### Computed volume per atom and density for crystals that contain ruthenium

This table lists the volume per atom and density of 12 crystals that contain ruthenium, calculated with PBEsol in VASP 6.6.1. The mean atomic mass isn't a calculated result. It follows directly from the formula.

| crystal | structure | mean atomic mass (u) | volume per atom (Å³) | density (g/cm³) |
|---|---|---|---|---|
| Ca2TaRuO6 | P4/mmm | 46 | 12.23 | 6.2 |
| Cd2Ru2O7 | Fd-3m | 49 | 11.67 | 7.0 |
| ZrCoRuSi2 | I-4m2 | 61 | 14.28 | 7.1 |
| Ba2YbRuO6 | Fm-3m | 64 | 14.01 | 7.6 |
| NiRuGe | P6_3/mmc | 77 | 12.75 | 10.1 |
| Ga3Ru | P4_2/mnm | 78 | 17.34 | 7.4 |
| LaRu3Ge2 | P6/mmm | 98 | 17.14 | 9.5 |
| TiCuRuW | P4mm | 99 | 13.97 | 11.8 |
| Ru3Mo | Imm2 | 100 | 13.79 | 12.0 |
| NbCoIrRu | Pmmm | 111 | 13.54 | 13.6 |
| Ta2AlRu | I4/mmm | 122 | 15.77 | 12.9 |
| Tl2Ru | Fddd | 170 | 20.27 | 13.9 |

Among these, Tl2Ru has the highest density (13.9 g/cm³) and Ca2TaRuO6 has the lowest density (6.2 g/cm³). Crystals with a higher density tend to have a higher mean atomic mass as well. Not every pair fits. The density of Ba2YbRuO6 is higher than that of Ga3Ru (7.6 g/cm³ against 7.4 g/cm³), and still the mean atomic mass of Ba2YbRuO6 is lower (64 u against 78 u).